# Crystals of space group P3m1: Young's modulus and elastic constant C11

The table lists the Young's modulus and elastic constant C11 of 6 crystals of space group P3m1. All values were calculated with MACE-MPA-0 in MACE.

| crystal | Young's modulus (GPa) | C11 (GPa) |
|---|---|---|
| Zr2NbW3N6 | 132.9 | 355 |
| Si5SnPbC5 | 100.3 | 258 |
| Zn5CdSe3S3 | 66.9 | 99 |
| Al3CuAg | 64.0 | 126 |
| Zn5HgTe6 | 50.6 | 72 |
| MgSiAs2 | 33.4 | 52 |

The elastic constant C11 generally increases with the Young's modulus. This holds for most, though not necessarily all, of the crystals. The trend does not hold for Zn5CdSe3S3 and Al3CuAg. Zn5CdSe3S3 has a higher Young's modulus than Al3CuAg (66.9 GPa and 64.0 GPa). Its elastic constant C11 of 99 GPa is still lower than the 126 GPa of Al3CuAg.